Listed: change in volume per atom and distance to the site's neighbours of 11 point defects in crystals that contain antimony. All values were calculated with PBE in VASP.

```
crystal,crystal structure,defect,change in volume (%),mean distance to neighbours (Å)
In6SbAsP4,Cm,25% Se,5.2,2.7923
Ru2SbP,Pmn2_1,25% Se,4.9,2.6113
AlGaSbP,I2_12_12_1,"Sn-doped, cell of 32 atoms",1.9,2.7286
Cu2Sb,P4/nmm,"Bi-doped, cell of 24 atoms",1.2,2.8617
NbFeSb,half-Heusler,"Zr-doped, cell of 24 atoms",1.1,2.6447
GaInSb2,P-4m2,"Zn-doped, cell of 32 atoms",-0.4,2.6844
LaSbTe,Cmme,"Nb-doped, +0.8% biaxial strain in the (110) plane, cell of 24 atoms",-0.5,3.2185
Sr3SbN,Pm-3m,"As-doped, cell of 35 atoms",-0.7,3.6493
ZnCdSn2Sb4,I-4,"Ta-doped, cell of 32 atoms",-0.8,2.7141
KSb2,C2/m,8.33% Sr,-1.1,3.8637
AlGaBiSb,R3m,"Si-doped, cell of 28 atoms",-2.7,2.4661
```

Of all entries, the change in volume per atom is largest for In6SbAsP4 with 25% Se, at 5.2 %, and smallest for Si-doped AlGaBiSb, at -2.7 %. No tendency linking the change in volume per atom to the distance to the site's neighbours can be made out from these values.